### Mean nearest-neighbour distance and density for a set of crystals of space group R-3m that contain chlorine

For 17 crystals of space group R-3m that contain chlorine, the mean nearest-neighbour distance and density were calculated with PBEsol, using GPAW 26.7.0. The values are collected below. The column for mean atomic mass is taken from the formula alone.

```
crystal      mean nearest-neighbour distance (Å)  density (g/cm³)  mean atomic mass (u)
Na2HCl                                      2.58              1.9                 20.61
Ca2PCl                                      2.85              2.5                 36.65
K4ScTaCl12                                  2.57              2.7                 44.87
KClF2                                       2.08              2.7                 28.14
K4TaAlCl12                                  2.51              2.8                 43.87
K4TaGaCl12                                  2.53              2.9                 46.25
K4TaInCl12                                  2.59              2.9                 48.75
K4VBiCl12                                   2.66              2.9                 46.76
Ca2NCl                                      2.55              2.9                 32.40
Na2LiAgCl4                                  2.70              3.1                 37.82
LiInCl4                                     2.47              3.3                 43.93
Sr2PCl                                      3.02              3.5                 60.42
BaZnCl2F2                                   2.29              3.8                 51.93
BaCuCl2F2                                   2.31              3.8                 51.63
Cs4HfPbCl12                                 2.75              4.0                 74.60
CuAgCl2                                     2.56              5.6                 60.58
In2SbCl                                     3.00              5.7                 96.71
```

The density is highest for In2SbCl (5.7 g/cm³) and lowest for Na2HCl (1.9 g/cm³). On the whole, the mean atomic mass rises with the density: where the density is higher, the mean atomic mass tends to be higher too. One case against the tendency: Ca2NCl has a density of 2.9 g/cm³ and K4ScTaCl12 one of 2.7 g/cm³, but the mean atomic mass of Ca2NCl (32.40 u) is lower than that of K4ScTaCl12 (44.87 u). Compared with Ca2NCl, the crystal K4ScTaCl12 is less dense despite its heavier atoms. The explanation lies in the volume per atom, 27.63 Å³ for K4ScTaCl12 and 18.56 Å³ for Ca2NCl. Density divides the mean atomic mass by this volume, so the roomier packing gives the lower value. For CuAgCl2 the density is 5.6 g/cm³ and the mean atomic mass 60.58 u. For In2SbCl the density is about the same, 5.7 g/cm³, but the mean atomic mass is 96.71 u.